Calculated with r2SCAN+D3(BJ)-ATM in the unnamed code, the lattice parameter a, density and minimum direct gap of 7 crystals of space group R3m that contain sulfur are listed here. The mean atomic mass column follows directly from each formula.

```json
[
  {"crystal": "ZnAlPS", "a (Å)": 3.833, "density (g/cm³)": 3.25, "minimum direct gap (eV)": 2.642, "mean atomic mass (u)": 38.8},
  {"crystal": "Zn5Se2S3", "a (Å)": 3.871, "density (g/cm³)": 4.69, "minimum direct gap (eV)": 2.129, "mean atomic mass (u)": 58.1},
  {"crystal": "WS2", "a (Å)": 3.173, "density (g/cm³)": 7.54, "minimum direct gap (eV)": 1.967, "mean atomic mass (u)": 82.7},
  {"crystal": "MoS2", "a (Å)": 3.175, "density (g/cm³)": 4.89, "minimum direct gap (eV)": 1.792, "mean atomic mass (u)": 53.4},
  {"crystal": "WTeS", "a (Å)": 3.351, "density (g/cm³)": 8.79, "minimum direct gap (eV)": 1.622, "mean atomic mass (u)": 114.5},
  {"crystal": "ZnGaAsS", "a (Å)": 3.908, "density (g/cm³)": 4.78, "minimum direct gap (eV)": 1.545, "mean atomic mass (u)": 60.5},
  {"crystal": "GaInS2", "a (Å)": 3.718, "density (g/cm³)": 4.31, "minimum direct gap (eV)": 1.490, "mean atomic mass (u)": 62.2}
]
```

The density is highest for WTeS and lowest for ZnAlPS. Broadly, mean atomic mass rises with density. MoS2 and GaInS2 go against this tendency. The density of MoS2 is 4.89 g/cm³ and that of GaInS2 is 4.31 g/cm³, but the mean atomic mass of MoS2, 53.4 u, is lower than that of GaInS2, 62.2 u. The volume per atom of GaInS2, 23.967 Å³, exceeds that of MoS2, 18.113 Å³, enough to make GaInS2 the less dense of the two although its atoms are heavier. For the 3 crystals that contain zinc, the density averages 4.24 g/cm³. The remaining crystals average 6.38 g/cm³.